For 17 films that contain nitrogen, we calculated the band gap and electron affinity with PBE in SIESTA, and the results are listed in the table.

| crystal | crystal structure | film | band gap (eV) | electron affinity (eV) |
|---|---|---|---|---|
| Ga2AsN(11-20) | P3m1 | 5.4 Å | 0.542 | 4.4 |
| Si2CN4(100) | Aea2 | 8.3 Å | 3.529 | 3.0 |
| AlN(11-20) | wurtzite | 7.8 Å | 2.784 | 2.8 |
| InN(110) | zinc blende | 7.1 Å | 0.704 | 4.5 |
| Y2ScInN4(100) | I-4m2 | 9.6 Å | 1.116 | 2.3 |
| Al2B2PN3(010) | Cm | 6.7 Å | 1.582 | 3.2 |
| YSc2InN4(100) | I-4m2 | 11.7 Å | 0.871 | 2.6 |
| La4S3N2(100) | Pnnm | 6.8 Å | 1.588 | 3.0 |
| GaInAsN(11-20) | P3m1 | 7.6 Å | 0.573 | 4.5 |
| Sc3InN4(010) | C2/m | 6.5 Å | 1.027 | 2.9 |
| LiSi2N3(110) | – | 9 Å, Li at the surface | 3.635 | 1.8 |
| ScAlN2(110) | P4/mmm | 8.7 Å | 1.367 | 2.2 |
| Al4N3F3(100) | C2 | 16.4 Å | 1.579 | 3.1 |
| InAlN2(010) | Pmc2_1 | 11.6 Å | 0.960 | 4.0 |
| GaInN2(010) | Cm | 5.1 Å | 0.597 | 4.6 |
| Al2Ga2PN3(110) | Fmm2 | 7.2 Å | 0.506 | 3.7 |
| Sc2BiN3(010) | Immm | 4.8 Å | 1.765 | 1.6 |

In most cases, going to a crystal with a larger electron affinity brings a smaller band gap. The tendency does not hold everywhere. Take Al2B2PN3(010) and YSc2InN4(100): Al2B2PN3(010) has the larger electron affinity, 3.2 eV against 2.6 eV, but its band gap of 1.582 eV is larger than the 0.871 eV of YSc2InN4(100).